The table below lists the Poisson's ratio, density of states at the Fermi level, shear modulus and Debye temperature of 10 crystals that contain nitrogen, as calculated with PBEsol in the unnamed code.

```json
[
  {"crystal": "ScTiN2 (P4/mmm)", "Poisson's ratio": 0.199, "DOS at the Fermi level (states/eV per atom)": 0.3, "shear modulus (GPa)": 191.10, "elastic Debye temperature (K)": 943.31},
  {"crystal": "ScN (rock salt)", "Poisson's ratio": 0.190, "DOS at the Fermi level (states/eV per atom)": 0.0, "shear modulus (GPa)": 167.16, "elastic Debye temperature (K)": 906.66},
  {"crystal": "VN (rock salt)", "Poisson's ratio": 0.280, "DOS at the Fermi level (states/eV per atom)": 0.9, "shear modulus (GPa)": 178.40, "elastic Debye temperature (K)": 861.02},
  {"crystal": "ZrTiN2 (P4/mmm)", "Poisson's ratio": 0.244, "DOS at the Fermi level (states/eV per atom)": 0.4, "shear modulus (GPa)": 171.13, "elastic Debye temperature (K)": 769.96},
  {"crystal": "Mn4N (Pm-3m)", "Poisson's ratio": 0.233, "DOS at the Fermi level (states/eV per atom)": 1.0, "shear modulus (GPa)": 158.53, "elastic Debye temperature (K)": 692.07},
  {"crystal": "TaN (WC type)", "Poisson's ratio": 0.214, "DOS at the Fermi level (states/eV per atom)": 0.0, "shear modulus (GPa)": 257.30, "elastic Debye temperature (K)": 615.38},
  {"crystal": "Co4N (Pm-3m)", "Poisson's ratio": 0.306, "DOS at the Fermi level (states/eV per atom)": 1.5, "shear modulus (GPa)": 113.26, "elastic Debye temperature (K)": 569.73},
  {"crystal": "InN (rock salt)", "Poisson's ratio": 0.255, "DOS at the Fermi level (states/eV per atom)": 0.0, "shear modulus (GPa)": 104.62, "elastic Debye temperature (K)": 498.62},
  {"crystal": "Ni4N (Pm-3m)", "Poisson's ratio": 0.361, "DOS at the Fermi level (states/eV per atom)": 1.5, "shear modulus (GPa)": 72.16, "elastic Debye temperature (K)": 459.18},
  {"crystal": "Zr3N (R-3c)", "Poisson's ratio": 0.290, "DOS at the Fermi level (states/eV per atom)": 0.8, "shear modulus (GPa)": 69.21, "elastic Debye temperature (K)": 408.07}
]
```

If the crystals are compared pairwise, the one with the higher density of states at the Fermi level mostly also has the higher Poisson's ratio. An exception to this is found in ScTiN2 and InN. The density of states at the Fermi level of ScTiN2 is higher (0.3 states/eV per atom against 0.0 states/eV per atom), yet its Poisson's ratio is lower, at 0.199 compared with 0.255. Likewise, the tendency is not followed by Mn4N and Zr3N. For Mn4N, a density of states at the Fermi level of 1.0 states/eV per atom is found, against 0.8 states/eV per atom for Zr3N, while the Poisson's ratio of Mn4N (0.233) is lower than that of Zr3N (0.290).